## Calculated values of volume per atom, shear modulus and elastic constant C11: crystals that contain strontium

For each of the 10 crystals that contain strontium below, the volume per atom, shear modulus and elastic constant C11 were calculated with SevenNet-0, using SevenNet 0.13.0.

| crystal | structure | volume per atom (Å³) | shear modulus (GPa) | C11 (GPa) |
|---|---|---|---|---|
| BaSr2Hf3O9 | P4/mmm | 14.409 | 96 | 327 |
| Sr3Hf2NbO9 | P4/mmm | 14.067 | 79 | 313 |
| BaSr2Nb3O9 | P4/mmm | 13.891 | 70 | 309 |
| BaSr2Ti3O9 | P-3m1 | 12.561 | 98 | 297 |
| Sr2ZrIrO6 | P4/mmm | 13.822 | 62 | 264 |
| Sr2RuSnO6 | P4/mmm | 13.325 | 68 | 242 |
| SrPt6B2 | P6/mmm | 17.286 | 32 | 206 |
| SrLaCu10 | P6/mmm | 15.888 | 30 | 118 |
| Sr3BPO3 | P6_3/mmc | 19.596 | 29 | 112 |
| SrZrNi2Sb2 | R3m | 23.292 | 25 | 112 |

Among the 7 crystals that contain oxygen, the elastic constant C11 averages 266 GPa. Among the remaining crystals it averages 145 GPa. Where the elastic constant C11 is higher, the shear modulus is usually higher too, although the relation is not strict. Sr3Hf2NbO9 and BaSr2Ti3O9 run against this trend. The elastic constant C11 of Sr3Hf2NbO9 is higher (313 GPa versus 297 GPa), while its shear modulus is lower (79 GPa versus 98 GPa). These calculations say nothing about whether every crystal listed can be made, and some of them exist only on paper.